Crystals of space group Amm2 and their calculated band gaps

Listed below are the band gaps of 8 crystals of space group Amm2. The numbers come from calculations with MVS as the method and VASP as the code. The geometries come from a prior relaxation with r2SCAN, a method other than the one used for the properties. Unlike the other columns, the mean atomic mass needs no calculation. It is fixed by the chemical formula.

| crystal | band gap (eV) | mean atomic mass (u) |
|---|---|---|
| WMoSi2Ge2 | 0.0 | 80.20 |
| TaMoSi2Ge2 | 0.0 | 79.72 |
| Al2Ga2SbAs3 | 1.3 | 67.49 |
| Al2Ga2SbP3 | 1.0 | 51.01 |
| Al2Ga2SbN3 | 0.0 | 44.65 |
| HfSi3C4 | 1.4 | 38.85 |
| ZrSi3C4 | 1.2 | 27.94 |
| TiSi3C4 | 1.9 | 22.52 |

- Along TiSi3C4 1.9 eV, ZrSi3C4 1.2 eV, HfSi3C4 1.4 eV the band gap does not move in one direction throughout, although only one element changes down the group.
- The band gap and the mean atomic mass move mostly in opposite directions: a larger band gap usually goes with a lower mean atomic mass.
- The band gap of Al2Ga2SbAs3 is larger than that of Al2Ga2SbN3, 1.3 eV compared with 0.0 eV, and still its mean atomic mass is higher: 67.49 u for Al2Ga2SbAs3, 44.65 u for Al2Ga2SbN3.
- The 3 crystals that contain carbon have a mean band gap of 1.5 eV, the others one of 0.5 eV.